# Crystals that contain arsenic and their calculated shear modulus and band gap

Calculated shear modulus and band gap for 9 crystals that contain arsenic are given in the table. The calculations used PBEsol as implemented in the unnamed plane-wave code.

```
crystal         structure  shear modulus (GPa)  band gap (eV)
Al2In4As3P3            Cm                   33            0.7
AlB3As2P2            Fmm2                   95            0.5
AlGa10InAs2P10         P1                   47            0.5
Al6SbAs3P2           P3m1                   38            0.4
AlGa3SbAs2P            Pm                   40            0.4
CuGe2As3               Cc                   35            0.0
AlGa5As3N3             Pm                   51            0.0
Ga6Sb2AsP3           P3m1                   40            0.0
HfTiAsC              P3m1                   27            0.0
```

At the upper end of the shear modulus values is AlB3As2P2 with 95 GPa. At the lower end is HfTiAsC with 27 GPa. Within this table, knowing the band gap of a crystal tells one little about its shear modulus.

One should expect PBEsol band gaps to come out smaller than measured band gaps.